In the following table, 9 crystals that contain tin are compared by their elastic constant C33, minimum optical phonon frequency, elastic constant C12 and elastic constant C11. These values come from calculations with MACE-MPA-0+D3(BJ) in MACE.

| crystal | C33 (GPa) | min. optical phonon at Γ (cm⁻¹) | C12 (GPa) | C11 (GPa) |
|---|---|---|---|---|
| MoSnS4 (P-6m2) | 94.8 | 27.2 | 53.8 | 169.29 |
| Si5SnC6 (P3m1) | 471.7 | 84.7 | 127.1 | 402.47 |
| TiSnS4 (P3m1) | 51.9 | 32.4 | 39.6 | 139.67 |
| MgSn3O4 (P4mm) | 41.1 | 33.0 | 85.1 | 102.64 |
| SiSn4Se10 (P-3m1) | 26.5 | 11.3 | 32.8 | 94.84 |
| La2SnPbO6 (R-3) | 97.4 | 71.8 | 99.5 | 180.14 |
| Sn2SeS3 (P3m1) | 40.4 | 27.9 | 41.3 | 121.95 |
| Sr2ZrSnO6 (P4/m) | 310.9 | 49.0 | 93.7 | 233.64 |
| Sn4SeS7 (P3m1) | 35.3 | 70.0 | 45.8 | 135.15 |

Looking at the minimum optical phonon frequency, the two ends of the range are Si5SnC6 with 84.7 cm⁻¹ and SiSn4Se10 with 11.3 cm⁻¹. On the whole, the elastic constant C12 tends to be higher where the minimum optical phonon frequency is higher. An exception is TiSnS4: its minimum optical phonon frequency is higher than that of MoSnS4 (32.4 cm⁻¹ against 27.2 cm⁻¹), yet its elastic constant C12 is lower (39.6 GPa against 53.8 GPa). Likewise, Sn4SeS7 does not follow the pattern when it is compared with MgSn3O4. With 70.0 cm⁻¹ for Sn4SeS7 and 33.0 cm⁻¹ for MgSn3O4, Sn4SeS7 has the higher minimum optical phonon frequency, but its elastic constant C12 is lower (45.8 GPa against 85.1 GPa). TiSnS4 and MgSn3O4 are almost equal in minimum optical phonon frequency, at 32.4 cm⁻¹ and 33.0 cm⁻¹, yet they differ clearly in elastic constant C12, which is 39.6 GPa for TiSnS4 and 85.1 GPa for MgSn3O4.